The table lists the isotopically pure lattice thermal conductivity at 300 K and minimum optical phonon frequency of 16 crystals of space group Imm2, calculated with PBEsol in the unnamed code.

\begin{tabular}{lrr}
\hline
crystal & lattice thermal conductivity at 300 K, single isotopes (W/(m K)) & min. optical phonon at Γ (cm⁻¹) \\
\hline
Ga2InP3 & 46.33 & 75.97 \\
Cd3Te2Se & 4.91 & 35.05 \\
Cu2GeSe3 & 6.62 & 51.68 \\
MgCd2Te3 & 4.61 & 35.95 \\
Ga5Sb3As2 & 17.21 & 48.92 \\
Ge5Sn & 23.80 & 59.06 \\
Ga2Se3 & 5.63 & 45.06 \\
AlGa2Sb2As & 22.08 & 55.13 \\
In5As4P & 20.61 & 43.96 \\
Hg3Te2Se & 1.24 & 21.01 \\
Ga2InSb3 & 13.17 & 43.20 \\
SiGe5 & 43.27 & 76.00 \\
Cu2SnTe3 & 8.06 & 45.42 \\
Ga2In3As5 & 13.49 & 46.04 \\
In3Sb2P & 9.99 & 38.91 \\
Cd2HgTe3 & 1.99 & 26.10 \\
\hline
\end{tabular}

Of the crystals in the table, SiGe5 has the highest minimum optical phonon frequency (76.00 cm⁻¹) and Hg3Te2Se has the lowest minimum optical phonon frequency (21.01 cm⁻¹). There is a general trend in the table. When the minimum optical phonon frequency is higher, the isotopically pure lattice thermal conductivity at 300 K is in most cases higher as well. Compare Cu2GeSe3 with In5As4P: the minimum optical phonon frequency is higher for Cu2GeSe3 (51.68 cm⁻¹) than for In5As4P (43.96 cm⁻¹), while the isotopically pure lattice thermal conductivity at 300 K of Cu2GeSe3 (6.62 W/(m K)) is lower than that of In5As4P (20.61 W/(m K)). This is an exception to the tendency. Likewise, the tendency does not hold for Ga2Se3 and In3Sb2P. Ga2Se3 has the higher minimum optical phonon frequency of the two (45.06 cm⁻¹, while In3Sb2P has 38.91 cm⁻¹), and yet its isotopically pure lattice thermal conductivity at 300 K (5.63 W/(m K)) is lower than that of In3Sb2P (9.99 W/(m K)). The 5 crystals that contain tellurium have a mean minimum optical phonon frequency of 32.71 cm⁻¹. For the others, the mean is 53.08 cm⁻¹.